Crystals that contain hafnium: minimum direct gap and formation energy

Calculations with PBE in GPAW gave minimum direct gap and formation energy for 20 crystals that contain hafnium, as tabulated below.

| crystal | structure | minimum direct gap (eV) | formation energy (eV/atom) |
|---|---|---|---|
| ZrHfO4 | Pban | 4.329 | −3.414 |
| Sr2ZrHfO6 | P2_1/c | 3.885 | −3.317 |
| Hf3TiO8 | I-42m | 3.513 | −3.312 |
| ZrHfTi2O8 | I-4m2 | 3.447 | −3.158 |
| ZrHf2TiO8 | P-42m | 3.389 | −3.314 |
| ZrHfPb2O6 | Amm2 | 2.866 | −2.491 |
| HfSnO4 | C2/m | 2.865 | −2.521 |
| Hf3SnO8 | P-4m2 | 2.467 | −2.928 |
| Hf3GeO8 | Amm2 | 2.310 | −2.920 |
| Hf2SN2 | P-3m1 | 1.962 | −1.693 |
| HfNb2GeO8 | Cm | 1.735 | −2.568 |
| Hf2SiGeO8 | Pmmm | 1.643 | −2.622 |
| Hf2SeSF4 | P4/mmm | 1.283 | −2.708 |
| HfGeSn2O8 | P2/m | 1.252 | −2.049 |
| Sr2HfPbO6 | Pmm2 | 1.233 | −2.444 |
| HfS2 | I4_1/amd | 1.160 | −1.471 |
| Hf2PdPtSiGe | Pmm2 | 0.834 | −0.841 |
| HfS2 | P4_2/nmc | 0.771 | −1.313 |
| HfPtSe2S2 | Imm2 | 0.529 | −0.828 |
| HfWO5 | Pmm2 | 0.227 | −2.546 |

Values of minimum direct gap range from 0.227 eV for HfWO5 to 4.329 eV for ZrHfO4. The table shows a tendency for formation energy to be lower where minimum direct gap is larger. ZrHfPb2O6 and Hf2SeSF4 do not fit this pattern. Minimum direct gap is larger for ZrHfPb2O6 (2.866 eV against 1.283 eV), while its formation energy is higher (−2.491 eV/atom against −2.708 eV/atom). Another exception: Hf2SN2 has a larger minimum direct gap than HfWO5 (1.962 eV versus 0.227 eV), while its formation energy is higher (−1.693 eV/atom versus −2.546 eV/atom). Averaged over the 5 crystals that contain zirconium, minimum direct gap is 3.583 eV. Over the other crystals it is 1.586 eV. Calculations like these say nothing about whether every crystal here can be made, and some are known only on paper.